### Worked example: bulk modulus, shear modulus and formation energy for crystals of space group C2/m

This exercise uses calculated data for 10 crystals of space group C2/m. The table gives bulk modulus, shear modulus and formation energy, obtained with PET-MAD-S 1.6 in UPET.

| crystal | bulk modulus (GPa) | shear modulus (GPa) | formation energy (eV/atom) |
|---|---|---|---|
| Hf3Ta2NbC6 | 242.49 | 162 | −0.9474 |
| ZrTa4C5 | 248.64 | 148 | −0.8064 |
| Ca3Zr2HfN6 | 169.28 | 133 | −1.8135 |
| HfGeN2 | 119.22 | 81 | −0.9055 |
| SrHfRu4Si4 | 150.83 | 72 | −0.6983 |
| TaMoAs3 | 107.74 | 72 | −0.3980 |
| Hf4CuAg | 110.61 | 51 | −0.1104 |
| Cd8Te4Se3S | 57.95 | 27 | −0.5214 |
| CuAu3Sn4 | 79.84 | 24 | −0.0909 |
| Na6LiCuS4 | 29.51 | 16 | −1.1711 |

Next we compare the bulk modulus with the shear modulus. Crystals with a higher bulk modulus mostly have a higher shear modulus as well. An example against the trend is ZrTa4C5 compared with Hf3Ta2NbC6. With 248.64 GPa against 242.49 GPa, ZrTa4C5 has the higher bulk modulus. Its shear modulus, however, is lower: 148 GPa against 162 GPa. Look at the column for the shear modulus. Its largest entry, 162 GPa, is that of Hf3Ta2NbC6. Its smallest entry, 16 GPa, is that of Na6LiCuS4. We now average the shear modulus over two groups. For the 3 crystals that contain tantalum, the mean is 127 GPa. For all others it is 58 GPa. Not every crystal in this list may be possible to make. Calculations of this kind do not answer that question. Some exist only on paper.